Comparing work function and surface energy across films with (110) faces

The table below lists the work function and surface energy of 12 films with (110) faces, all calculated with PBE in SIESTA.

```
crystal       crystal structure    film  work function (eV)  surface energy (J/m²)
NiAu(110)                P4/mmm   8.3 Å                 4.8                  1.602
Pd2SiGe(110)             P4/mmm   8.6 Å                 4.4                  0.709
VNiSi(110)         half-Heusler   9.7 Å                 4.4                  2.106
Co2CuAg(110)               P4mm   5.7 Å                 4.4                  1.693
MnCo2Pd(110)               P4mm   3.9 Å                 4.3                  2.138
Mo(110)                     bcc  11.2 Å                 4.2                  2.985
VCoSi(110)         half-Heusler   9.6 Å                 4.2                  2.815
In3Sn2(110)                C2/m   4.6 Å                 4.1                  0.411
MnNi2(110)               I4/mmm   9.3 Å                 4.0                  2.229
Na2SeO(110)              P4/mmm   8.2 Å                 3.7                  0.520
NbMnN(110)               I4_1md   7.4 Å                 3.1                  2.118
Hf2CN(110)               P4/mmm   4.6 Å                 2.4                  1.811
```

Looking at the work function, the two ends are NiAu(110) (4.8 eV) and Hf2CN(110) (2.4 eV). We looked for a link between the work function and the surface energy, but in this table there is no clear one.